### How crystals of three elements compare in effective electron mass, band gap and mean nearest-neighbour distance

Here are 21 crystals of three elements, each with its effective electron mass, band gap and mean nearest-neighbour distance. The numbers come from calculations with r2SCAN, run in the unnamed code.

```
crystal	electron mass (mₑ)	band gap (eV)	mean nearest-neighbour distance (Å)
ZnPbSe2 (Pmn2_1)	0.474	1.50	2.542
Rb5Ca2As3 (I4/mmm)	0.195	0.46	3.380
Cr2CdS4 (spinel)	0.298	1.32	2.435
Mg3Cd3As4 (P-43m)	0.054	0.40	2.691
CaMgSe2 (C2/m)	0.264	2.68	2.680
Ti3Pb2O8 (C2/m)	1.431	2.00	1.998
Ge2SnN4 (Pm)	0.203	1.53	1.875
SnPI (Cm)	0.212	0.53	2.697
NaMgBi (P4/nmm)	0.066	0.74	3.057
Mg6Sb3As (R-3m)	0.263	0.57	2.737
YAlO3 (cubic perovskite)	0.471	3.41	1.993
GeSiC2 (P3m1)	0.356	2.65	1.909
Na6S5O (P31m)	0.383	1.33	2.264
Na3CrI6 (P-31c)	6.172	1.61	2.896
SnSiO4 (I4_1md)	0.304	3.30	1.806
Na6BiSb (P-6m2)	0.076	0.56	3.130
ZnBe3Se4 (P-43m)	0.403	3.17	2.276
Mg2AsN3 (Cmc2_1)	0.289	3.26	1.875
In2TeS4 (I4/m)	0.316	1.86	2.529
ScInO3 (R3c)	0.404	3.51	2.077
Al4GaN5 (R-3m)	0.439	3.98	2.031
```

Of all the crystals here, Al4GaN5 has the largest band gap, at 3.98 eV. Mg3Cd3As4 has the smallest, at 0.40 eV. Look down the table, and a pattern appears. A larger mean nearest-neighbour distance generally goes with a smaller band gap. The tendency does not hold for ZnBe3Se4 and Ge2SnN4. Of the two, ZnBe3Se4 has the larger mean nearest-neighbour distance, at 2.276 Å compared with 1.875 Å. But its band gap of 3.17 eV is larger than the 1.53 eV of Ge2SnN4. The tendency also breaks down for CaMgSe2 and Na6S5O. With 2.680 Å, CaMgSe2 has a larger mean nearest-neighbour distance than Na6S5O, which has 2.264 Å. Even so, the band gap of CaMgSe2 is larger, at 2.68 eV versus 1.33 eV. A similar mean nearest-neighbour distance does not guarantee a similar band gap. CaMgSe2 and SnPI show this, with mean nearest-neighbour distance values of 2.680 Å and 2.697 Å but band gap values of 2.68 eV and 0.53 eV. Crystals that contain nitrogen number 3 here. They have a mean band gap of 2.92 eV, while the others have one of 1.76 eV.